For 15 crystals that contain erbium, the table gives the net spin moment per atom outside the frozen 4f shells and band gap on the k-point mesh. These values come from calculations with r2SCAN, carried out in VASP 6.6.1. The structures used here were not relaxed with the same method. They had been relaxed earlier with PBE+U. A gap below 0.1 eV counts as zero.

```
crystal,"net moment per atom, without frozen 4f (μB)",gap on the k-point mesh (eV)
BaErMn4O7 (P1),0.073,0.00
Er2Mn3Sb3O14 (C2/m),0.182,0.81
SrEr2Fe2O7 (I4/mmm),0.000,1.72
ErMn3Ni4O12 (Im-3),0.800,0.00
BaErFe4O7 (P1),0.074,0.00
Er2CoO4 (Cmce),0.000,1.14
Na3ErV2O8 (P2_1/c),0.000,3.74
LiErV3O8 (P3m1),0.231,0.41
ErVO3 (Pnma),0.000,0.73
Sr2Er2Cr4O11 (Cmmm),0.000,0.34
Er2V2O7 (Fd-3m),0.181,0.00
Er3V3Mn2O14 (R-3m),0.454,0.00
ErYFe2O6 (Pmc2_1),0.000,1.75
ErTaCrO6 (C2),0.222,0.38
Ba2ErVO6 (Fm-3m),0.000,1.67
```

On the whole, crystals with a larger band gap on the k-point mesh have a smaller net spin moment per atom outside the frozen 4f shells, though there are exceptions. LiErV3O8 does not fit this tendency: its band gap on the k-point mesh is larger than that of BaErMn4O7 (0.41 eV against 0.00 eV), yet its net spin moment per atom outside the frozen 4f shells is larger (0.231 μB against 0.073 μB).